# Table of volume per atom and density of states near the Fermi level for crystals that contain calcium

Using PBE in SIESTA 5.4.2, we calculate the volume per atom and density of states near the Fermi level for each of 10 crystals that contain calcium. The table shows the values.

| crystal | volume per atom (Å³) | DOS within 0.2 eV of the Fermi level (states/eV per atom) |
|---|---|---|
| Ba3CaP2O (P4/mmm) | 34.0 | 0.204 |
| Ca2P (R-3m) | 33.8 | 0.563 |
| Ca3La3CdPb (R-3m) | 33.2 | 1.134 |
| Ca4Li2CdHg (R-3m) | 27.4 | 0.862 |
| CaSi (Cmcm) | 23.8 | 0.457 |
| CaMn2AsP (P3m1) | 19.7 | 0.276 |
| CaPt2 (cubic Laves) | 19.2 | 0.677 |
| CaMnSO (Pmmm) | 17.4 | 0.336 |
| Ca2TiReO6 (Fm-3m) | 12.0 | 0.418 |
| Ca2VFeO6 (P4/mmm) | 10.9 | 0.257 |

For these crystals, the volume per atom tells us little about the density of states near the Fermi level: the two show no clear relation.